## Comparison of band gaps across crystals of space group P6_3/mmc

For 8 crystals of space group P6_3/mmc, the band gaps were calculated with LDA (VWN), using FLEUR MaX-R8.1, and the results are collected in the following table. The crystal structures had been relaxed with rev-vdW-DF2 before these calculations were made. Unlike the other columns, the mean atomic mass is obtained from the formula alone and was not calculated.

| crystal | mean atomic mass (u) | band gap (eV) |
|---|---|---|
| AlN | 20.5 | 1.8 |
| CoTe2 | 104.7 | 0.0 |
| Cr2SbP2 | 57.5 | 0.0 |
| GeC | 42.3 | 0.4 |
| AlP | 29.0 | 0.6 |
| BAs | 42.9 | 0.0 |
| GaN | 41.9 | 1.3 |
| BN | 12.4 | 3.4 |

If the crystals are compared pairwise, the one with the higher mean atomic mass mostly has the smaller band gap. Exceptions do occur. For GaN, a mean atomic mass of 41.9 u is found together with a band gap of 1.3 eV, and for AlP, a mean atomic mass of 29.0 u together with a band gap of 0.6 eV. Thus GaN has the higher mean atomic mass, but its band gap is larger. Averaged over the 3 crystals that contain nitrogen, the band gap comes to 2.2 eV, against 0.2 eV for the crystals that do not. Along BN 3.4 eV, AlN 1.8 eV, GaN 1.3 eV, where one element moves down its group while the rest is kept fixed, the band gap decreases steadily.